Calculations with PBE in VASP yield the net spin moment per atom and mean nearest-neighbour distance of 11 films that contain nickel, which the table collects.

\begin{tabular}{lrrrr}
\hline
crystal & crystal structure & film & net moment per atom (μB) & mean nearest-neighbour distance (Å) \\
\hline
CoNiCuSn(010) & P2\_1/m & 8.6 Å & 0.40 & 2.5177 \\
Ni2WMo(001) & – & 11 Å, W at the surface & 0.17 & 2.5166 \\
Mn2ZnNi(110) & P4/mmm & 8.3 Å & 2.01 & 2.5027 \\
Ni5Pt(100) & Cmmm & 5.4 Å & 0.67 & 2.4672 \\
ZnAl3FeNi3(110) & P4mm & 4.1 Å & 0.30 & 2.4664 \\
Co5Ni2(0001) & – & 14 Å, Ni at the surface & 1.33 & 2.4617 \\
Fe4Ni(001) & – & 7 Å, Fe at the surface & 2.36 & 2.4397 \\
FeCoNi(11-20) & P3m1 & 10.0 Å & 1.68 & 2.3861 \\
Ni2Cu3Pt(111) & – & 13 Å, Pt at the surface & 0.19 & 2.3657 \\
VNi2S2(10-11) & – & 8 Å, V at the surface & 0.35 & 2.2412 \\
NiAs2O6(11-20) & P-31m & 9.7 Å & 0.22 & 1.8324 \\
\hline
\end{tabular}

Of the crystals in the table, Fe4Ni(001) has the largest net spin moment per atom, 2.36 μB, and Ni2WMo(001) the smallest net spin moment per atom, 0.17 μB. The table shows no clear relation between net spin moment per atom and mean nearest-neighbour distance. The mean net spin moment per atom is 1.45 μB for the 3 crystals that contain iron and 0.67 μB for the others.